**Table of density of states near the Fermi level and maximum atomic spin moment for films that contain iron**

For 17 films that contain iron, the table gives the density of states near the Fermi level and maximum atomic spin moment as calculated with LDA (VWN) in FLEUR MaX-R8.1. All structures used here had first been relaxed with PBEsol.

```
crystal       crystal structure                     film  DOS within 0.2 eV of the Fermi level (states/eV per atom)  max. spin moment of an atom (μB)
AlFe(110)             CsCl type                   10.1 Å                                                      1.034                               1.7
FeRu2Pb(110)            Heusler                   11.0 Å                                                      1.117                               3.1
FePt(110)                P4/mmm                    7.6 Å                                                      1.149                               3.0
FeCo(100)                  Cmmm                    8.3 Å                                                      1.099                               2.8
MnFeNi2(001)                  –   9 Å, Mn at the surface                                                      1.166                               3.1
FeCoB(110)                 Fmmm                    7.1 Å                                                      0.818                               2.5
Fe3Sn(0001)            P6_3/mmc                    8.5 Å                                                      0.775                               2.3
Fe7Co2(111)                   –   7 Å, Co at the surface                                                      1.265                               2.4
FeNi2Ru(001)                  –   9 Å, Ru at the surface                                                      1.425                               2.6
FeCu(110)                P4/mmm                    3.5 Å                                                      1.077                               2.6
FeCo3(111)           Cu3Au type                    8.0 Å                                                      1.113                               2.7
Fe3W(111)            Cu3Au type                    6.2 Å                                                      1.350                               1.3
FeRu2(0001)                   –  13 Å, Fe at the surface                                                      1.360                               2.4
FePd3(111)           Cu3Au type                    6.6 Å                                                      0.972                               3.3
FeB(001)                   Pnma                    9.9 Å                                                      0.758                               1.9
Fe2MoB4(001)               Immm                   18.8 Å                                                      0.585                               1.4
Fe7Ru2(111)                   –   7 Å, Ru at the surface                                                      1.496                               2.4
```

With 1.496 states/eV per atom, Fe7Ru2(111) has the highest density of states near the Fermi level of all, while the density of states near the Fermi level of Fe2MoB4(001), 0.585 states/eV per atom, is the lowest in the table. Knowing the density of states near the Fermi level of a crystal here says little about its maximum atomic spin moment.

Although the density of states near the Fermi level of Fe3W(111) (1.350 states/eV per atom) is close to that of FeRu2(0001) (1.360 states/eV per atom), their maximum atomic spin moments differ clearly, at 1.3 μB and 2.4 μB. The 3 crystals that contain boron have a mean density of states near the Fermi level of 0.720 states/eV per atom, the others one of 1.171 states/eV per atom.